The maximum shift of a host atom, outward shift of the neighbours, maximum gap near the Fermi level and maximum atomic spin moment of 7 point defects in crystals that contain aluminium were calculated with r2SCAN+D3(BJ)-ATM, using the unnamed plane-wave code, and are given in the table.

```
crystal	crystal structure	defect	max. shift of a host atom (Å)	mean outward shift of neighbours (Å)	max. gap near the Fermi level (eV)	max. spin moment of an atom (μB)
ScAl3O6	R3	Al vacancy (site 2 of 3), cell of 39 atoms	0.250	0.167	5.14	0.52
AlN	wurtzite	Al vacancy, cell of 35 atoms	0.187	0.177	3.38	0.48
AlInO3	R3c	Al vacancy, cell of 39 atoms	0.376	0.183	2.62	0.50
ScAlIn2O6	P-6m2	Sc vacancy, cell of 39 atoms	0.631	0.043	1.67	0.68
Al2O3	R3m	Al vacancy (5-fold site), cell of 34 atoms	0.256	0.050	4.26	0.51
Al2Ga2SnO8	C2/m	Al vacancy, cell of 38 atoms	0.265	0.138	2.62	0.62
Sc2AlInO6	R3	Al vacancy, cell of 39 atoms	0.349	0.255	3.85	0.54
```

Maximum gap near the Fermi level is largest for the Al vacancy in ScAl3O6 (5.14 eV) and smallest for the Sc vacancy in ScAlIn2O6 (1.67 eV). A larger maximum gap near the Fermi level generally goes with a smaller maximum shift of a host atom here, though not in every case.

One exception: the maximum gap near the Fermi level of the Al vacancy in Al2O3 is larger than that of the Al vacancy in AlN, 4.26 eV against 3.38 eV, yet its maximum shift of a host atom, 0.256 Å, is larger than 0.187 Å. Maximum gap near the Fermi level averages 2.71 eV over the 3 crystals that contain indium and 3.85 eV over the remaining ones.